Table of minimum direct gap, density, mean nearest-neighbour distance and formation energy for crystals that contain palladium

We calculated the minimum direct gap, density, mean nearest-neighbour distance and formation energy of 6 crystals that contain palladium with r2SCAN+rVV10. The calculations were run in VASP, and the results are collected in the table below.

```
crystal	structure	minimum direct gap (eV)	density (g/cm³)	mean nearest-neighbour distance (Å)	formation energy (eV/atom)
ThPdSn	half-Heusler	0.64	9.8	2.93	-0.9633
CePdSn	half-Heusler	0.23	8.2	2.88	-0.8344
PdGeO3	C2/m	1.11	6.3	1.83	-1.2510
HfPdS4	P2/m	0.74	5.6	2.44	-1.0307
Cs2PdI6	I4/mmm	0.78	5.2	2.99	-1.1906
PdGeS3	C2/m	1.68	4.3	2.25	-0.4931
```

The highest density in the table belongs to ThPdSn (9.8 g/cm³). The lowest density belongs to PdGeS3 (4.3 g/cm³). The minimum direct gap and the density tend to run in opposite directions here. Where the minimum direct gap is larger, the density is mostly lower. ThPdSn and CePdSn show an exception. The minimum direct gap is larger for ThPdSn (0.64 eV, against 0.23 eV for CePdSn), yet the density of ThPdSn is higher: 9.8 g/cm³ against 8.2 g/cm³.